Computed net spin moment per atom and work function of selected films with (110) faces

Values of net spin moment per atom and work function were computed with RPBE in GPAW 26.7.0 for 9 films with (110) faces. They are listed below. The crystal structures had been relaxed with PBEsol before these calculations.

```
crystal        crystal structure                     film  net moment per atom (μB)  work function (eV)
BaMnAu2(110)              P4/mmm                    7.3 Å                       1.1               2.381
Ti2In3N5(110)                  –   8 Å, Ti at the surface                       0.1               3.259
Fe3Sn(110)                 Fm-3m                    4.2 Å                       1.8               4.089
ScTaFeRu(110)               P4mm                    8.7 Å                       0.1               4.164
Ti2W3(110)                     –  11 Å, Ti at the surface                       0.2               4.294
FeCu(110)                 P4/mmm                    7.0 Å                       1.4               4.308
TiAu(110)                   Pmma                    4.9 Å                       0.5               4.365
VPtSi(110)                     –   8 Å, Si at the surface                       0.3               4.413
AlFeCo2(110)                   –   8 Å, Fe at the surface                       1.2               4.801
```

Of the crystals in the table, 3 contain titanium. Their mean net spin moment per atom is 0.3 μB, while that of the others is 1.0 μB. No clear relation between the net spin moment per atom and the work function can be seen in this table.